Degree of spin polarisation near the Fermi level, density of states near the Fermi level, maximum atomic spin moment and formation energy computed for a set of crystals of space group Pmmm that contain oxygen

Below are the calculated degree of spin polarisation near the Fermi level, density of states near the Fermi level, maximum atomic spin moment and formation energy of 7 crystals of space group Pmmm that contain oxygen. The calculations used PBEsol as implemented in Quantum ESPRESSO 7.5.

\begin{tabular}{lrrrr}
\hline
crystal & degree of spin polarisation (\%) & DOS within 0.2 eV of the Fermi level (states/eV per atom) & max. spin moment of an atom (μB) & formation energy (eV/atom) \\
\hline
SrCaCo2O5 & 87 & 0.621 & 2.03 & -1.901 \\
MgFePb2O4 & 64 & 0.344 & 2.48 & -1.274 \\
CdFePb2O4 & 64 & 0.289 & 2.59 & -0.910 \\
CaFePb2O4 & 52 & 0.262 & 2.64 & -1.320 \\
Sr2CaFeO4 & 27 & 0.244 & 2.64 & -2.274 \\
Ba2CaFeO4 & 21 & 0.268 & 2.66 & -2.213 \\
Fe4Co4CO & 50 & 0.682 & 2.74 & -0.033 \\
\hline
\end{tabular}

The highest density of states near the Fermi level in the table belongs to Fe4Co4CO (0.682 states/eV per atom), the lowest to Sr2CaFeO4 (0.244 states/eV per atom). As a rule, though not without exceptions, the formation energy is higher for crystals whose density of states near the Fermi level is higher.

A departure from this pattern is seen for SrCaCo2O5 and CdFePb2O4. Their densities of states near the Fermi level are 0.621 states/eV per atom and 0.289 states/eV per atom, so SrCaCo2O5 has the higher density of states near the Fermi level, but the formation energies are −1.901 eV/atom and −0.910 eV/atom, so the formation energy of SrCaCo2O5 is lower. Separating the table into crystals that contain lead and those that do not gives mean densities of states near the Fermi level of 0.298 states/eV per atom for the 3 in the first group and 0.454 states/eV per atom for the rest.

Whether every crystal considered here can be made is not something these calculations can establish, and some exist only on paper.